# Crystals of two elements: mean nearest-neighbour distance, density of states at the Fermi level and formation energy

For each of 9 crystals of two elements, the table gives mean nearest-neighbour distance, density of states at the Fermi level and formation energy. The values come from calculations with PBE, carried out in ABINIT.

| crystal | structure | mean nearest-neighbour distance (Å) | DOS at the Fermi level (states/eV per atom) | formation energy (eV/atom) |
|---|---|---|---|---|
| VN | P4/nmm | 2.043 | 0.77 | −1.016 |
| VN | NiAs type | 2.069 | 0.55 | −1.084 |
| VC | rock salt | 2.081 | 0.57 | −0.513 |
| GaN | WC type | 2.184 | 0.28 | 0.477 |
| SiSn | P3m1 | 2.589 | 0.18 | 0.217 |
| InCd | CsCl type | 3.230 | 0.47 | 0.049 |
| InCd | Cmmm | 3.230 | 0.43 | 0.027 |
| InCd | R-3m | 3.253 | 0.42 | 0.024 |
| InCd | WC type | 3.267 | 0.48 | 0.041 |

The table shows a tendency for the density of states at the Fermi level to be lower in crystals whose formation energy is higher. Against the trend, InCd (CsCl type), although its formation energy (0.049 eV/atom) is higher than that of InCd (R-3m) (0.024 eV/atom), has a density of states at the Fermi level of 0.47 states/eV per atom, which is higher than the 0.42 states/eV per atom of InCd (R-3m).